Calculated change in volume per atom and distance to the site's neighbours for zinc-doped crystals

I ran PET-OMat-S calculations in UPET 0.3.1 for 7 zinc-doped crystals, and the table gives the resulting change in volume per atom and distance to the site's neighbours.

```
crystal	crystal structure	defect	change in volume (%)	mean distance to neighbours (Å)
MgF2	P4_2/mnm	Zn-doped, cell of 24 atoms	1.0	2.064
GeB12C2	Cm	Zn-doped, cell of 30 atoms	3.9	2.182
Sc2GaInN4	P2/m	Zn-doped, cell of 32 atoms	0.4	2.315
Fe	hcp	Zn-doped, cell of 36 atoms	2.7	2.514
NaAlSi	P4/nmm	Zn-doped, +0.75% biaxial strain in the (001) plane, cell of 24 atoms	0.3	2.599
PdSi	Pnma	Zn-doped, cell of 32 atoms	0.0	2.653
MnCoTe	half-Heusler	Zn-doped, cell of 24 atoms	4.1	2.705
```

Of all the crystals in the table, Zn-doped MnCoTe came out with the largest change in volume per atom, 4.1 %, while Zn-doped PdSi came out with the smallest change in volume per atom, 0.0 %. There was no clear trend between the change in volume per atom and the distance to the site's neighbours in this set.